**Films with (001) faces: work function, net spin moment per atom and mean nearest-neighbour distance**

The following work function, net spin moment per atom and mean nearest-neighbour distance values were obtained from VASP 6.6.1 calculations with LDA. The set comprised 13 films with (001) faces.

```
crystal        crystal structure                     film  work function (eV)  net moment per atom (μB)  mean nearest-neighbour distance (Å)
Ni2CuAg(001)                   –   8 Å, Ag at the surface                4.74                     0.123                                 2.41
MnSi(001)                  P2_13                    8.9 Å                4.60                     0.671                                 2.29
Co3Cu2(001)                 Immm                   12.1 Å                4.58                     0.917                                 2.35
FeNi2Cu(001)                   –   8 Å, Fe at the surface                4.58                     0.936                                 2.36
MnZnSe2(001)                   –  10 Å, Zn at the surface                4.54                     1.014                                 2.55
MnNi2Cu(001)                   –   8 Å, Mn at the surface                4.42                     0.984                                 2.38
Fe(001)                      bcc                   13.8 Å                4.42                     2.018                                 2.36
MnSe(001)                      –  10 Å, Mn at the surface                4.40                     1.922                                 2.48
GdSb(001)              rock salt                   12.2 Å                4.34                     3.495                                 3.03
GdLu2Sb3(001)                  –   9 Å, Lu at the surface                4.34                     1.168                                 2.98
GdY2Sb3(001)                   –    9 Å, Y at the surface                4.19                     1.171                                 3.01
Gd3Y2N5(001)                   –   12 Å, Y at the surface                3.31                     2.099                                 2.34
GdN(001)                       –  12 Å, Gd at the surface                3.12                     3.498                                 2.35
```

In most cases, the crystals with the larger net spin moment per atom showed the smaller work function. Fe(001) and GdLu2Sb3(001) went against this trend. Fe(001) had the larger net spin moment per atom of the two (2.018 μB against 1.168 μB), yet its work function was larger: 4.42 eV against 4.34 eV. Similar net spin moment per atom did not mean similar work function here: GdSb(001) and GdN(001) had 3.495 μB and 3.498 μB, but 4.34 eV and 3.12 eV. Averaged over the 5 crystals that contain gadolinium, the net spin moment per atom was 2.286 μB. For the rest it was 1.073 μB.